## Fermi velocity and density of states near the Fermi level of crystals of two elements

We used CP2K with revPBE+D3(BJ) to calculate the Fermi velocity and density of states near the Fermi level of 7 crystals of two elements. The table shows the values. All structures were first relaxed with PBEsol.

<table>
<tr><th>crystal</th><th>structure</th><th>mean Fermi velocity (×10⁵ m/s)</th><th>DOS within 0.2 eV of the Fermi level (states/eV per atom)</th></tr>
<tr><td>LaLu</td><td>WC type</td><td>2.773</td><td>1.7</td></tr>
<tr><td>BaSr</td><td>Cmmm</td><td>3.375</td><td>1.1</td></tr>
<tr><td>CaSi</td><td>Cmcm</td><td>3.938</td><td>0.4</td></tr>
<tr><td>InC</td><td>P6_3/mmc</td><td>6.119</td><td>0.4</td></tr>
<tr><td>LuC2</td><td>I4/mmm</td><td>10.270</td><td>0.2</td></tr>
<tr><td>Mg3Sn</td><td>Cu3Au type</td><td>11.261</td><td>0.3</td></tr>
<tr><td>MgAg3</td><td>I4/mmm</td><td>13.179</td><td>0.3</td></tr>
</table>

In general, a higher density of states near the Fermi level goes with a lower Fermi velocity, with some exceptions. The tendency does not hold for MgAg3 and LuC2. Although the density of states near the Fermi level of MgAg3 is higher (0.3 states/eV per atom against 0.2 states/eV per atom), its Fermi velocity is higher (13.179 ×10⁵ m/s against 10.270 ×10⁵ m/s). The Fermi velocity is highest for MgAg3 and lowest for LaLu.